## Calculated ionisation energy and band gap for films that contain mercury

Listed here are 16 films that contain mercury and their ionisation energy and band gap, each value calculated by GPAW 26.7.0 with PBEsol.

| crystal | crystal structure | film | ionisation energy (eV) | band gap (eV) |
|---|---|---|---|---|
| Zn3Hg2F10(001) | – | 8 Å, Hg at the surface | 6.66 | 2.18 |
| MgHgSe2(11-20) | R3m | 4.3 Å | 5.87 | 1.97 |
| HgSO4(100) | Pmn2_1 | 9.8 Å | 7.60 | 1.57 |
| CdHgTeS(11-20) | – | 8 Å, Te at the surface | 5.43 | 1.43 |
| ZnHgS2(11-20) | – | 8 Å, S at the surface | 5.88 | 1.42 |
| Zn2HgSe3(100) | Imm2 | 8.2 Å | 5.59 | 1.31 |
| Cd2HgTe2Se(11-20) | P3m1 | 6.8 Å | 5.23 | 1.18 |
| Hg2PBr(11-20) | R3m | 8.6 Å | 5.31 | 1.18 |
| CdHg2S3(11-20) | P3m1 | 8.3 Å | 5.69 | 1.00 |
| HgS(11-20) | wurtzite | 8.3 Å | 5.72 | 0.97 |
| ZrHgS3(11-20) | R-3c | 13.2 Å | 6.18 | 0.92 |
| HgSe(10-10) | wurtzite | 3.8 Å | 5.29 | 0.88 |
| Na4HgP2(11-20) | R-3m | 12.4 Å | 3.54 | 0.63 |
| Hg5Se2S3(110) | – | 10 Å, Se at the surface | 5.27 | 0.45 |
| CdHg2Te2Se(010) | – | 14 Å, Se at the surface | 5.21 | 0.41 |
| Hg6Te5Se(010) | Cm | 13.7 Å | 4.89 | 0.27 |

The largest band gap belongs to Zn3Hg2F10(001) (2.18 eV), the smallest band gap to Hg6Te5Se(010) (0.27 eV). Crystals with a larger band gap mostly have a higher ionisation energy, with some exceptions. CdHgTeS(11-20) and ZrHgS3(11-20) go against this: CdHgTeS(11-20) has the larger band gap (1.43 eV against 0.92 eV) but the lower ionisation energy (5.43 eV against 6.18 eV).